Crystals that contain nickel: volume per atom, density and density of states near the Fermi level

Table entries give the volume per atom, density and density of states near the Fermi level for 16 crystals that contain nickel. These values come from RPBE calculations carried out in SIESTA 5.4.2. Unlike the other columns, the mean atomic mass comes from the formula alone.

```
crystal             volume per atom (Å³)  density (g/cm³)  DOS within 0.2 eV of the Fermi level (states/eV per atom)  mean atomic mass (u)
CdNiPCl (I-4m2)                     20.3              4.9                                                      0.701                    59
InNiAu (P6_3/mmc)                   18.0             11.4                                                      0.605                   123
Al5NiCuPt2 (P3m1)                   17.1              7.0                                                      0.537                    72
CoNi3Sn4 (R3)                       17.0              8.7                                                      0.677                    89
Al3Ga3Ni2Pt2 (Pm)                   15.8              8.4                                                      0.231                    80
InNiCu (P3m1)                       15.5              8.5                                                      0.525                    79
NiIrRuSi6 (Imm2)                    15.0              6.4                                                      0.361                    58
LaNi5 (P6/mmm)                      14.6              8.2                                                      0.989                    72
Al5NiCu2Rh2 (C2/m)                  14.4              6.1                                                      0.332                    53
TiNiSi2 (Pmmn)                      13.7              4.9                                                      0.373                    41
NiPtSi (Amm2)                       13.6             11.5                                                      0.256                    94
Al2NiRu (P4/mmm)                    13.1              6.8                                                      0.363                    53
AlNi (CsCl type)                    12.4              5.8                                                      0.441                    43
Ni3Mo (Pmmn)                        12.1              9.3                                                      0.865                    68
NiSi (P2_13)                        11.8              6.1                                                      0.359                    43
LuNi2B2C (I4/mmm)                   10.9              8.3                                                      0.516                    54
```

The table shows a tendency for the density to grow as the mean atomic mass grows. The tendency does not hold for CdNiPCl and Al2NiRu: CdNiPCl has the higher mean atomic mass, 59 u against 53 u, but a lower density, 4.9 g/cm³ against 6.8 g/cm³. Of the two, CdNiPCl is the less dense, although its atoms are heavier. The reason is that its atoms take up more room, with a volume per atom of 20.3 Å³ against 13.1 Å³ for Al2NiRu. Density is the mean atomic mass divided by the volume per atom. The larger volume therefore outweighs the higher mass.